## Computed minimum direct gap, surface energy, mean nearest-neighbour distance and electron affinity of films with (010) faces

For 9 films with (010) faces, the minimum direct gap, surface energy, mean nearest-neighbour distance and electron affinity given below were computed with the unnamed plane-wave code at the PBEsol level.

| crystal | crystal structure | film | minimum direct gap (eV) | surface energy (J/m²) | mean nearest-neighbour distance (Å) | electron affinity (eV) |
|---|---|---|---|---|---|---|
| Zn2CdHg2Te5(010) | Imm2 | 6.7 Å | 1.04 | 0.3 | 2.687 | 3.9 |
| ZnCdTe2(010) | Cm | 11.1 Å | 1.47 | 0.3 | 2.647 | 3.7 |
| Mg2Cd3Te3Se2(010) | Cm | 4.5 Å | 2.33 | 0.3 | 2.596 | 3.4 |
| CdSbS2Br(010) | C2/m | 5.9 Å | 1.01 | 0.5 | 2.549 | 4.8 |
| Zn2SeS(010) | Cm | 3.9 Å | 2.63 | 0.4 | 2.275 | 3.3 |
| BaMgF4(010) | Cmc2_1 | 14.6 Å | 6.68 | 0.3 | 2.075 | 1.4 |
| Si4Ge3SnC2(010) | Cm | 3.6 Å | 0.87 | 0.9 | 1.990 | 4.0 |
| Ga2O3(010) | Pbcn | 10.0 Å | 1.00 | 1.6 | 1.914 | 5.7 |
| CdSiN2(010) | Pna2_1 | 13.3 Å | 1.83 | 1.9 | 1.845 | 4.2 |

A larger minimum direct gap is, for the most part, accompanied by a smaller electron affinity. A counterexample is given by CdSbS2Br(010) and Si4Ge3SnC2(010). With a minimum direct gap of 1.01 eV, CdSbS2Br(010) exceeds Si4Ge3SnC2(010) (0.87 eV) in this respect, but its electron affinity, 4.8 eV, is larger than the 4.0 eV found for Si4Ge3SnC2(010).